Below you find the maximum atomic spin moment, maximum shift of a host atom, maximum gap near the Fermi level and defect formation energy of 6 copper interstitials in crystals that contain oxygen. None of these values were measured. They were calculated with PBE in VASP 6.6.1.

| crystal | crystal structure | defect | max. spin moment of an atom (μB) | max. shift of a host atom (Å) | max. gap near the Fermi level (eV) | defect formation energy (eV) |
|---|---|---|---|---|---|---|
| Zr3HfO8 | Pmm2 | Cu interstitial, cell of 25 atoms | 0.13 | 0.274 | 2.281 | 5.201 |
| NaLiTaNbO6 | C2 | Cu interstitial, cell of 31 atoms | 0.27 | 0.141 | 2.060 | 2.700 |
| Lu2TaNbO8 | P2 | Cu interstitial, cell of 25 atoms | 0.61 | 0.232 | 1.844 | 4.103 |
| YNbO4 | P2_1 | Cu interstitial, cell of 25 atoms | 0.31 | 0.315 | 1.664 | 3.317 |
| SiO2 | P3_121 | Cu interstitial, cell of 28 atoms | 0.23 | 0.416 | 1.515 | 4.475 |
| Ba2HfO4 | I4/mmm | Cu interstitial, cell of 36 atoms | 0.24 | 0.497 | 1.452 | 4.410 |

The maximum atomic spin moment and the defect formation energy tend to move in opposite directions. Where the maximum atomic spin moment is larger, the defect formation energy is usually lower. A few crystals may not follow this. Be careful with this trend. For the Cu interstitial in Lu2TaNbO8, the maximum atomic spin moment is 0.61 μB and the defect formation energy is 4.103 eV. For the Cu interstitial in NaLiTaNbO6, the maximum atomic spin moment is 0.27 μB and the defect formation energy is 2.700 eV. Here the larger maximum atomic spin moment comes with a defect formation energy that is higher. Let us compare averages. The 3 crystals that contain niobium have a mean defect formation energy of 3.373 eV. The rest have a mean defect formation energy of 4.695 eV. Each defect is neutral. Any atom that is added or removed is exchanged with its pure element.